The following entries cover 6 single layers. Their ionisation energy, electron affinity and minimum direct gap are calculated values, obtained with LDA in SIESTA. Before these calculations, the structures were relaxed with PBE+D3(BJ).

```
crystal    ionisation energy (eV)  electron affinity (eV)  minimum direct gap (eV)
Pt4SnSe10                     5.7                   4.757                     1.06
SiGe5P6                       5.8                   4.183                     1.79
Re3Se4Cl                      6.5                   5.296                     1.28
SiGe2P3                       5.8                   4.073                     1.74
InTe                          5.6                   4.084                     1.58
CaAsTe3                       5.8                   5.085                     0.72
```

At one end of the range stands Re3Se4Cl, with an electron affinity of 5.296 eV. At the other stands SiGe2P3, with 4.073 eV. As a rule, though not without exceptions, the crystals whose electron affinity is larger have the smaller minimum direct gap. Compared with SiGe2P3, SiGe5P6 has the larger electron affinity (4.183 eV against 4.073 eV) and yet the larger minimum direct gap (1.79 eV against 1.74 eV).